**Maximum atomic spin moment and density of states near the Fermi level for a set of crystals that contain manganese**

Please find below the maximum atomic spin moment and density of states near the Fermi level of 16 crystals that contain manganese, which I calculated with r2SCAN+SOC in VASP. Before these calculations, the structures were relaxed with r2SCAN.

```
crystal      structure  max. spin moment of an atom (μB)  DOS within 0.2 eV of the Fermi level (states/eV per atom)
MnO           wurtzite                              4.50                                                      0.045
MnCoRhGe         F-43m                              3.59                                                      0.266
MnAlRu2        Heusler                              2.94                                                      0.391
MnGa2           P4/mmm                              2.51                                                      0.399
MnNi4Ge3         Im-3m                              3.85                                                      0.399
MnB2            P6/mmm                              2.99                                                      0.400
Mn2AlCo4Ge      P4/mmm                              3.11                                                      0.440
MnAl2           P4/mmm                              2.23                                                      0.447
MnCo2Sn        Heusler                              3.46                                                      0.454
MnAl         CsCl type                              3.28                                                      0.511
MnIn2           P4/mmm                              3.66                                                      0.514
Mn2C            I4/mcm                              2.71                                                      0.573
Mn3Ge       Cu3Au type                              3.19                                                      0.613
MnAlNi2        Heusler                              3.72                                                      0.633
MnCo2Pb        Heusler                              3.60                                                      0.661
MnCo         CsCl type                              3.10                                                      0.767
```

In this table, the density of states near the Fermi level and the maximum atomic spin moment do not appear to be related in any clear way.